Table of minimum direct gaps for crystals that contain lead

Calculated values of minimum direct gaps are tabulated for 11 crystals that contain lead. The method is r2SCAN+rVV10 and the program VASP. Structural relaxation had been carried out beforehand with rev-vdW-DF2. The mean atomic mass column is obtained from the formula, not from the calculations.

| crystal | minimum direct gap (eV) | mean atomic mass (u) |
|---|---|---|
| Pb8Se7S (Amm2) | 0.54 | 140.15 |
| Pb2SeS (P4/nmm) | 0.58 | 131.36 |
| HgPbSeS (P3m1) | 0.71 | 129.71 |
| SnPbTeS (Pmn2_1) | 0.93 | 121.39 |
| SnPbSeS (Amm2) | 0.96 | 109.24 |
| BePb4Se4S (I4mm) | 0.96 | 118.58 |
| GePbPBr (Pmn2_1) | 1.27 | 97.68 |
| Sn2PbO3 (P2_1/m) | 2.04 | 82.10 |
| GePbO2 (P4mm) | 2.28 | 77.96 |
| PbO (Pbcm) | 2.54 | 111.60 |
| Pb3SO6 (P2_1/m) | 3.24 | 74.97 |

There is a general tendency for the mean atomic mass to decrease as the minimum direct gap increases. Compare PbO with GePbPBr: the minimum direct gap is 2.54 eV and 1.27 eV respectively, so PbO has the larger minimum direct gap, yet its mean atomic mass is higher (111.60 u against 97.68 u).

The 4 crystals that contain oxygen have a mean minimum direct gap of 2.52 eV. The others average 0.85 eV. The largest minimum direct gap belongs to Pb3SO6 (3.24 eV) and the smallest to Pb8Se7S (0.54 eV).